# Results for crystals of space group P-4m2: Poisson's ratio, entropy at 298 K and elastic constant C33

The table below lists the Poisson's ratio, entropy at 298 K and elastic constant C33 of 14 crystals of space group P-4m2. I calculated all values with PET-OMAD-S in UPET 0.3.1.

```
crystal   Poisson's ratio  entropy at 298 K (J/(K·mol of atoms))  C33 (GPa)
ZnCdTe2            0.3146                                   44.1      59.38
Cd4Se3S            0.3715                                   41.7      64.58
Zn2TeSe            0.2997                                   39.0      76.49
Al3GaSb4           0.2501                                   34.4      73.61
AlInAs2            0.2941                                   34.1      84.85
In4AsP3            0.2936                                   33.9      86.81
CdZnS2             0.3383                                   32.8      89.87
InBAs2             0.3045                                   28.8     144.38
AlGa3P4            0.2659                                   25.7     119.38
InBP2              0.2678                                   22.2     191.36
Si7Ge              0.2571                                   21.6     132.35
ScInN2             0.3568                                   20.3     173.92
TiAlN2             0.3201                                   14.5     269.39
AlBN2              0.2370                                    7.7     496.43
```

Crystals with a higher elastic constant C33 mostly have a lower entropy at 298 K. The tendency does not hold for Zn2TeSe and Al3GaSb4: although the elastic constant C33 of Zn2TeSe (76.49 GPa) is higher than that of Al3GaSb4 (73.61 GPa), the entropy at 298 K of Zn2TeSe (39.0 J/(K·mol of atoms)) is higher than that of Al3GaSb4 (34.4 J/(K·mol of atoms)). I average the entropy at 298 K separately: 14.2 J/(K·mol of atoms) for the 3 crystals that contain nitrogen, and 32.6 J/(K·mol of atoms) for the rest.